# Values of electron affinity, ionisation energy and minimum direct gap in a set of films with (010) faces

Below are PBEsol+D3(BJ) values of electron affinity, ionisation energy and minimum direct gap for 10 films with (010) faces, all calculated with GPAW. The geometries come from a prior relaxation with r2SCAN.

```json
[
  {"crystal": "CsBaI3(010)", "crystal structure": "Pnma", "film": "10.5 Å", "electron affinity (eV)": 2.2, "ionisation energy (eV)": 5.8, "minimum direct gap (eV)": 3.575},
  {"crystal": "Mg2Zn4Te3S3(010)", "crystal structure": "Cm", "film": "6.2 Å", "electron affinity (eV)": 3.5, "ionisation energy (eV)": 5.9, "minimum direct gap (eV)": 2.571},
  {"crystal": "LiInSe2(010)", "crystal structure": "Pna2_1", "film": "8.4 Å", "electron affinity (eV)": 4.1, "ionisation energy (eV)": 6.0, "minimum direct gap (eV)": 1.887},
  {"crystal": "NaNO2(010)", "crystal structure": "Imm2", "film": "8.1 Å", "electron affinity (eV)": 4.4, "ionisation energy (eV)": 6.2, "minimum direct gap (eV)": 1.807},
  {"crystal": "Ag4TeSe(010)", "crystal structure": "Pc", "film": "4.3 Å", "electron affinity (eV)": 3.7, "ionisation energy (eV)": 5.1, "minimum direct gap (eV)": 1.445},
  {"crystal": "Al3GaIn2As3P3(010)", "crystal structure": "Cm", "film": "12.1 Å", "electron affinity (eV)": 4.1, "ionisation energy (eV)": 5.3, "minimum direct gap (eV)": 1.417},
  {"crystal": "AlGa2As2P(010)", "crystal structure": "Cm", "film": "7.9 Å", "electron affinity (eV)": 4.2, "ionisation energy (eV)": 5.3, "minimum direct gap (eV)": 1.341},
  {"crystal": "ZnCdSeS(010)", "crystal structure": "Pmc2_1", "film": "21.1 Å", "electron affinity (eV)": 4.5, "ionisation energy (eV)": 5.6, "minimum direct gap (eV)": 1.161},
  {"crystal": "Cd3Te2Se(010)", "crystal structure": "Imm2", "film": "13.5 Å", "electron affinity (eV)": 4.3, "ionisation energy (eV)": 5.4, "minimum direct gap (eV)": 1.074},
  {"crystal": "Ga6As5P(010)", "crystal structure": "Cm", "film": "6.0 Å", "electron affinity (eV)": 4.9, "ionisation energy (eV)": 5.2, "minimum direct gap (eV)": 0.653}
]
```

Of all entries, CsBaI3(010) has the largest minimum direct gap, at 3.575 eV, and Ga6As5P(010) the smallest minimum direct gap, at 0.653 eV. The minimum direct gap is usually smaller where the electron affinity is larger. Exceptions exist. One is NaNO2(010), whose electron affinity of 4.4 eV is larger than the 4.1 eV of Al3GaIn2As3P3(010), while its minimum direct gap of 1.807 eV is larger than the 1.417 eV of Al3GaIn2As3P3(010). For the 3 crystals that contain phosphorus, the mean minimum direct gap comes to 1.137 eV. The other crystals average 1.931 eV.